Below: density of states near the Fermi level, mean nearest-neighbour distance and density for 10 crystals that contain germanium, as calculated with PBE+D3(BJ) in GPAW.

| crystal | DOS within 0.2 eV of the Fermi level (states/eV per atom) | mean nearest-neighbour distance (Å) | density (g/cm³) |
|---|---|---|---|
| SiGeP2Cl2 (Pmm2) | 0.39 | 2.27 | 2.73 |
| TiGeSeS3 (P3m1) | 0.14 | 2.43 | 4.18 |
| GeS2 (P6_3/mmc) | 0.37 | 2.49 | 4.20 |
| ZrGeSeS3 (P3m1) | 0.11 | 2.51 | 4.44 |
| LiZnGe (P6_3mc) | 0.30 | 2.58 | 5.12 |
| GeSnTe2S2 (Pm) | 0.37 | 2.66 | 5.64 |
| GeSe2 (CdI2 type) | 0.28 | 2.57 | 5.77 |
| GePbAs2 (P3m1) | 0.14 | 2.53 | 6.00 |
| LiAgGe (P6_3/mmc) | 0.29 | 2.66 | 6.37 |
| LiAuGe (P6_3/mmc) | 0.28 | 2.66 | 9.40 |

The table showed a tendency for the mean nearest-neighbour distance to be larger in crystals whose density was higher. GePbAs2 and LiZnGe were one exception. Although GePbAs2 had the higher density (6.00 g/cm³, against 5.12 g/cm³ for LiZnGe), its mean nearest-neighbour distance of 2.53 Å was smaller than the 2.58 Å of LiZnGe.